For 11 films that contain aluminium we calculated the work function and density of states near the Fermi level with PBE, using Quantum ESPRESSO 7.5. The results are collected in the table below.

<table>
<tr><th>crystal</th><th>crystal structure</th><th>film</th><th>work function (eV)</th><th>DOS within 0.2 eV of the Fermi level (states/eV per atom)</th></tr>
<tr><td>Zr3Hf2Al(11-20)</td><td>–</td><td>10 Å, Al at the surface</td><td>3.57</td><td>1.22</td></tr>
<tr><td>Zr2Al3Co3(100)</td><td>–</td><td>8 Å, Co at the surface</td><td>3.94</td><td>1.03</td></tr>
<tr><td>TiAl4(001)</td><td>–</td><td>10 Å, Al at the surface</td><td>3.79</td><td>0.65</td></tr>
<tr><td>ScZnAlPd(110)</td><td>F-43m</td><td>4.5 Å</td><td>3.87</td><td>0.63</td></tr>
<tr><td>AlNi2Sn(001)</td><td>–</td><td>10 Å, Sn at the surface</td><td>4.13</td><td>0.54</td></tr>
<tr><td>AlIn2(001)</td><td>–</td><td>14 Å, Al at the surface</td><td>4.27</td><td>0.51</td></tr>
<tr><td>Al4CoRh(11-20)</td><td>R-3m</td><td>8.1 Å</td><td>4.46</td><td>0.47</td></tr>
<tr><td>Al3Cu5Bi2(110)</td><td>–</td><td>10 Å, Bi at the surface</td><td>3.50</td><td>0.45</td></tr>
<tr><td>Al2Cu(101)</td><td>–</td><td>10 Å, Cu at the surface</td><td>4.53</td><td>0.40</td></tr>
<tr><td>Al2Si(10-10)</td><td>CdI2 type</td><td>22.2 Å</td><td>4.19</td><td>0.40</td></tr>
<tr><td>Al3Cu2Au(001)</td><td>–</td><td>13 Å, Au at the surface</td><td>4.62</td><td>0.30</td></tr>
</table>

In most rows, a larger work function is paired with a lower density of states near the Fermi level. Treat this as a tendency, not a rule. Zr2Al3Co3(100) and Al3Cu5Bi2(110) go against this tendency. The work function of Zr2Al3Co3(100) (3.94 eV) is larger than that of Al3Cu5Bi2(110) (3.50 eV), yet its density of states near the Fermi level (1.03 states/eV per atom) is higher than the density of states near the Fermi level of Al3Cu5Bi2(110) (0.45 states/eV per atom). The density of states near the Fermi level spans a range from 0.30 states/eV per atom for Al3Cu2Au(001) up to 1.22 states/eV per atom for Zr3Hf2Al(11-20).